I calculated the ionisation energy and minimum direct gap of 9 films that contain carbon with PBE, running SIESTA 5.4.2, and set out the values in the table below. The atomic positions and cell shapes are those obtained by an earlier relaxation with PBEsol.

| crystal | crystal structure | film | ionisation energy (eV) | minimum direct gap (eV) |
|---|---|---|---|---|
| Li4PC2N3(110) | Amm2 | 4.0 Å | 4.872 | 3.504 |
| SiC(10-10) | wurtzite | 13.3 Å, H-capped | 4.937 | 2.946 |
| Al4C3(11-20) | R-3m | 8.3 Å | 4.647 | 1.168 |
| BaP2C(10-10) | R-3m | 6.0 Å | 3.349 | 0.416 |
| Si3Ge2C(100) | I-4m2 | 5.5 Å, H-capped | 4.132 | 0.608 |
| ZrSiC2(10-10) | P6_3mc | 11.5 Å | 2.700 | 0.332 |
| Si5C(100) | I-4m2 | 3.6 Å, H-capped | 4.355 | 0.968 |
| Si2GeC(010) | Cm | 3.5 Å | 4.822 | 0.971 |
| Al6SeC3S2(10-10) | P31m | 5.2 Å | 4.324 | 0.813 |

The minimum direct gap ranges from 0.332 eV for ZrSiC2(10-10) to 3.504 eV for Li4PC2N3(110). I find that ionisation energy and minimum direct gap tend to rise together: where the ionisation energy is higher, the minimum direct gap is usually larger as well. A counterexample: SiC(10-10) (ionisation energy 4.937 eV, minimum direct gap 2.946 eV) and Li4PC2N3(110) (ionisation energy 4.872 eV, minimum direct gap 3.504 eV). The ionisation energy of SiC(10-10) is higher, yet its minimum direct gap is smaller.